**Point defects in crystals that contain carbon: calculated maximum gap near the Fermi level, substitution energy and distance to the site's neighbours**

For 7 point defects in crystals that contain carbon, the table reports maximum gap near the Fermi level, substitution energy and distance to the site's neighbours as obtained from calculations with PBE. These calculations were carried out in VASP.

```
crystal,crystal structure,defect,max. gap near the Fermi level (eV),substitution energy (eV),mean distance to neighbours (Å)
Ca2SiCO6,R32,"Mg-doped, cell of 40 atoms",3.7,1.5,2.202
C,diamond,"Sb-doped, cell of 54 atoms",3.5,16.2,1.898
Y2CBrN3,Cmmm,"S-doped, cell of 28 atoms",2.1,1.4,2.566
SiC,P6_3mc,"Al-doped, cell of 48 atoms",1.9,1.6,1.986
Si5SnC6,Cm,"Al-doped, cell of 48 atoms",1.4,-1.0,2.017
ZrSiC2,P3m1,"V-doped, cell of 32 atoms",1.0,0.6,2.008
MgC2,I4/mmm,"B-doped, cell of 24 atoms",0.4,1.8,1.375
```

The distance to the site's neighbours ranges from 1.375 Å for B-doped MgC2 to 2.566 Å for S-doped Y2CBrN3. Where the substitution energy is higher, the distance to the site's neighbours is usually smaller. The trend does not hold for Mg-doped Ca2SiCO6 relative to V-doped ZrSiC2. The substitution energy is higher for Mg-doped Ca2SiCO6 (1.5 eV) than for V-doped ZrSiC2 (0.6 eV). The distance to the site's neighbours of Mg-doped Ca2SiCO6 (2.202 Å) is nonetheless larger than that of V-doped ZrSiC2 (2.008 Å). All defects considered here carry no charge. Atoms are exchanged with the pure elements in computing their energies.